# Computed electron affinity and band gap for a set of films with (010) faces

This table lists 9 films with (010) faces together with their electron affinity and band gap, each computed with PBE as implemented in SIESTA. Structural relaxation was carried out beforehand at the PBEsol level.

| crystal | crystal structure | film | electron affinity (eV) | band gap (eV) |
|---|---|---|---|---|
| SiGe(010) | Imm2 | 6.5 Å, H-capped | 3.747 | 0.847 |
| TaNbO5(010) | P2_1/m | 5.7 Å | 3.819 | 2.171 |
| Ga3InAs4(010) | Cm | 6.1 Å | 4.285 | 0.915 |
| Zn2SeS(010) | Cm | 3.9 Å | 2.603 | 3.234 |
| GaAlAs2(010) | Pmc2_1 | 6.9 Å | 3.636 | 1.480 |
| PtI2(010) | P2_1/c | 17.0 Å | 4.971 | 0.470 |
| AlGa4SbAs4(010) | Cm | 6.1 Å | 4.698 | 0.166 |
| YTlBr4(010) | Cmmm | 20.9 Å | 3.533 | 2.807 |
| HgPb3Te3Se(010) | Amm2 | 6.1 Å | 3.785 | 0.603 |

Values of the electron affinity range from 2.603 eV for Zn2SeS(010) to 4.971 eV for PtI2(010). In broad terms, the band gap tends to be smaller where the electron affinity is larger. One exception is TaNbO5(010) relative to SiGe(010). The electron affinity is 3.819 eV for TaNbO5(010) and 3.747 eV for SiGe(010), but the band gap of TaNbO5(010), 2.171 eV, is larger than the 0.847 eV of SiGe(010). For TaNbO5(010) and HgPb3Te3Se(010), the electron affinity differs only slightly (3.819 eV versus 3.785 eV), while the band gap differs clearly (2.171 eV versus 0.603 eV).